### Computed mean nearest-neighbour distance, minimum direct gap and density of crystals that contain magnesium

The table lists the mean nearest-neighbour distance, minimum direct gap and density of 19 crystals that contain magnesium, calculated with HSE06 in the unnamed code. Unlike the other columns, the mean atomic mass follows from the formula rather than from the calculations.

| crystal | structure | mean nearest-neighbour distance (Å) | mean atomic mass (u) | minimum direct gap (eV) | density (g/cm³) |
|---|---|---|---|---|---|
| MgHg3Te4 | P-43m | 2.8180 | 142 | 0.714 | 6.751 |
| MgCdSe2 | P-3m1 | 2.7887 | 74 | 1.661 | 5.581 |
| MgZn2Hg2Te5 | I-4m2 | 2.7382 | 119 | 1.118 | 6.114 |
| Mg2HfGeSe6 | R3 | 2.5969 | 77 | 0.826 | 5.491 |
| Mg5SeS4 | C2/m | 2.5827 | 33 | 3.509 | 3.018 |
| MgSe | zinc blende | 2.5780 | 52 | 3.604 | 3.251 |
| Mg2Zn3TeSe4 | R3m | 2.5149 | 69 | 1.526 | 4.450 |
| Mg2Cd3S5 | I-4m2 | 2.4924 | 55 | 2.871 | 3.729 |
| MgBePb2As4 | I-4 | 2.4283 | 93 | 0.378 | 5.976 |
| MgGeS3 | R-3 | 2.4067 | 39 | 2.080 | 3.397 |
| MgAg2GeSe2S2 | Fmm2 | 2.3819 | 67 | 1.431 | 4.572 |
| MgBeGe2As4 | I-4 | 2.3661 | 60 | 1.516 | 4.479 |
| MgZrO3 | R-3 | 2.0366 | 33 | 6.342 | 4.696 |
| MgBi2O6 | C2/m | 2.0142 | 60 | 1.579 | 7.306 |
| MgZrF6 | R-3 | 1.9903 | 29 | 9.217 | 2.988 |
| MgTiO3 | R3c | 1.8823 | 24 | 5.385 | 3.942 |
| MgTiF6 | R-3 | 1.8781 | 23 | 6.936 | 2.715 |
| MgSiO3 | Cmcm | 1.8395 | 20 | 7.099 | 4.122 |
| MgC2 | C2/m | 1.5656 | 16 | 4.829 | 2.211 |

In general, where the mean atomic mass is higher, the density is higher too. The trend fails for Mg2HfGeSe6 against MgBi2O6: Mg2HfGeSe6 leads in mean atomic mass (77 u against 60 u), but its density is lower (5.491 g/cm³ against 7.306 g/cm³). The crystal Mg2HfGeSe6 is less dense than MgBi2O6 even though its atoms are heavier. They take up more room, 23.4 Å³ per atom against 13.6 Å³, and since density is mean atomic mass divided by volume per atom, the extra room accounts for the difference. Mg5SeS4 also breaks the pattern. It has the higher mean atomic mass (33 u against 20 u for MgSiO3), yet its density is lower (3.018 g/cm³ against 4.122 g/cm³). Although Mg5SeS4 has heavier atoms than MgSiO3, it has the lower density. The volume per atom explains this fully: 18.1 Å³ for Mg5SeS4 against 8.1 Å³ for MgSiO3. Density equals mean atomic mass over volume per atom, so the larger volume outweighs the heavier atoms. MgBi2O6 has the highest density in the table, at 7.306 g/cm³, and MgC2 the lowest, at 2.211 g/cm³.